Table of band gap and mean nearest-neighbour distance for films that contain yttrium

Below are 8 films that contain yttrium with their band gap and mean nearest-neighbour distance, all computed with WC using SIESTA.

```
crystal	crystal structure	film	band gap (eV)	mean nearest-neighbour distance (Å)
Y3AlO6(0001)	–	10 Å, Al at the surface	4.129	2.050
Y3GaO6(0001)	–	10 Å, Ga at the surface	3.871	2.071
YScO3(010)	P2_1/m	7.5 Å	3.621	2.066
Y2O3(0001)	–	10 Å, Y at the surface	3.081	2.159
YVO4(110)	I4_1/amd	10.1 Å	2.709	1.804
La4Y2O9(100)	C2/m	13.5 Å	1.932	2.281
Y2Si3N4O3(100)	P-42_1m	11.5 Å	1.622	1.760
LaY2(0001)	–	9 Å, Y at the surface	0.000	3.488
```

The mean nearest-neighbour distance is largest for LaY2(0001) (3.488 Å) and smallest for Y2Si3N4O3(100) (1.760 Å). Here the band gap gives no clear indication of the mean nearest-neighbour distance.